The table lists the minimum direct gap, mean nearest-neighbour distance and electron affinity of 9 films with (110) faces, which I calculated with WC in SIESTA 5.4.2.

| crystal | crystal structure | film | minimum direct gap (eV) | mean nearest-neighbour distance (Å) | electron affinity (eV) |
|---|---|---|---|---|---|
| NbBO4(110) | I4_1/amd | 6.5 Å | 2.7 | 1.58 | 5.1 |
| YVO4(110) | I4_1/amd | 10.1 Å | 2.7 | 1.80 | 4.6 |
| BaPbTe2(110) | – | 10 Å, Pb at the surface | 0.9 | 3.22 | 4.5 |
| GaAs(110) | zinc blende | 16.1 Å | 0.9 | 2.46 | 4.0 |
| GeSnTe2(110) | P4/mmm | 6.1 Å | 0.5 | 2.83 | 3.7 |
| GaBi(110) | zinc blende | 4.6 Å | 1.1 | 2.73 | 3.6 |
| LiZnP(110) | half-Heusler | 10.2 Å | 1.4 | 2.43 | 2.9 |
| BaSrTe2(110) | – | 10 Å, Sr at the surface | 2.1 | 3.27 | 2.0 |
| K2IBr(110) | P4/mmm | 14.8 Å | 3.6 | 3.44 | 1.4 |

Broadly, the mean nearest-neighbour distance falls as the electron affinity rises across the table, though not in every case. Compared with LiZnP(110), BaPbTe2(110) has a larger electron affinity (4.5 eV against 2.9 eV) and still a mean nearest-neighbour distance that is larger (3.22 Å against 2.43 Å). At the top of the range in mean nearest-neighbour distance is K2IBr(110) with 3.44 Å, at the bottom NbBO4(110) with 1.58 Å.